Below are calculated values for 7 films with (110) faces. The table gives the density of states near the Fermi level and work function, computed with rev-vdW-DF2 in VASP 6.6.1. These calculations start from structures relaxed with a different method, r2SCAN.

| crystal | crystal structure | film | DOS within 0.2 eV of the Fermi level (states/eV per atom) | work function (eV) |
|---|---|---|---|---|
| TiTaRu2(110) | P4/mmm | 6.5 Å | 0.8 | 4.81 |
| GaSnTe2(110) | P4/mmm | 9.1 Å | 0.4 | 4.87 |
| Ti2CuRu(110) | P4/mmm | 8.6 Å | 1.0 | 4.48 |
| ZrAg(110) | P4/nmm | 9.7 Å | 0.8 | 4.37 |
| PdPt(110) | P4/mmm | 5.8 Å | 1.9 | 5.62 |
| LaSe(110) | rock salt | 10.6 Å | 0.9 | 2.84 |
| Nb2Mo3(110) | I4/mmm | 9.0 Å | 0.8 | 4.65 |

PdPt(110) has the largest work function in the table, 5.62 eV. LaSe(110) has the smallest, 2.84 eV. The data give no clear trend between the work function and the density of states near the Fermi level.